# Crystals of space group Pa-3 and their calculated band gaps

Calculations with GPAW at the rSCAN level yielded the band gaps reported below for 6 crystals of space group Pa-3. The geometries were taken from earlier relaxations performed with PBEsol. The mean atomic mass given in the table follows from the composition alone and does not depend on the calculations.

\begin{tabular}{lrr}
\hline
crystal & band gap (eV) & mean atomic mass (u) \\
\hline
PtSb2 & 0.000 & 146 \\
PdSb2 & 0.000 & 117 \\
ZnSb2 & 0.000 & 103 \\
HfO2 & 4.441 & 70 \\
SnO2 & 1.506 & 50 \\
TiO2 & 1.825 & 27 \\
\hline
\end{tabular}

For the 3 crystals that contain oxygen, the mean band gap amounts to 2.591 eV, whereas the other crystals have a mean of 0.000 eV. The band gap tends to decrease as the mean atomic mass increases, so that crystals whose mean atomic mass is higher mostly show a smaller band gap. This trend does not hold for every pair, however. Of HfO2 and SnO2, HfO2 has the higher mean atomic mass (70 u against 50 u), yet its band gap (4.441 eV) is larger than that of SnO2 (1.506 eV).